### A table of mean nearest-neighbour distance and density for crystals that contain antimony

What follows is a table of 13 crystals that contain antimony together with their mean nearest-neighbour distance and density. The values are not measured but calculated, using PBE+D3 as implemented in VASP 6.6.1. The mean atomic mass is listed alongside the calculated values, although it follows simply from the composition given by the formula.

| crystal | mean nearest-neighbour distance (Å) | density (g/cm³) | mean atomic mass (u) |
|---|---|---|---|
| SbO2 (C2/c) | 2.02 | 6.480 | 51 |
| Ga3SbAsP (P3m1) | 2.45 | 4.982 | 73 |
| Ga3SbAs2 (I-4m2) | 2.52 | 5.276 | 80 |
| In3SbAsP (P3m1) | 2.64 | 5.275 | 95 |
| K3SbS4 (Cmc2_1) | 2.66 | 2.615 | 46 |
| Al2GaInSb4 (R3m) | 2.69 | 4.855 | 91 |
| In2SbAs (P-4m2) | 2.73 | 5.503 | 107 |
| InSb (zinc blende) | 2.85 | 5.522 | 118 |
| BiSb (P2_1/m) | 2.99 | 8.180 | 165 |
| Bi3Sb (Pm) | 3.03 | 8.983 | 187 |
| BiSbTe3 (P2/m) | 3.06 | 6.895 | 143 |
| NaSb (P4/mmm) | 3.24 | 4.780 | 72 |
| LaSb (rock salt) | 3.25 | 6.314 | 130 |

A tendency can be seen between the two properties, in that a higher density usually comes with a higher mean atomic mass. Compare SbO2 and In3SbAsP. Although the density of SbO2 is higher (6.480 g/cm³ against 5.275 g/cm³), its mean atomic mass (51 u) is lower than the 95 u of In3SbAsP. Density is the ratio of mean atomic mass to volume per atom, and in the comparison of In3SbAsP with SbO2 the denominator decides the matter. Each atom of In3SbAsP occupies 30.015 Å³, against 13.135 Å³ in SbO2, which more than offsets the greater mass of the atoms of In3SbAsP.

It should be kept in mind that such calculations say nothing about whether every one of these crystals can be made. Some exist only on paper.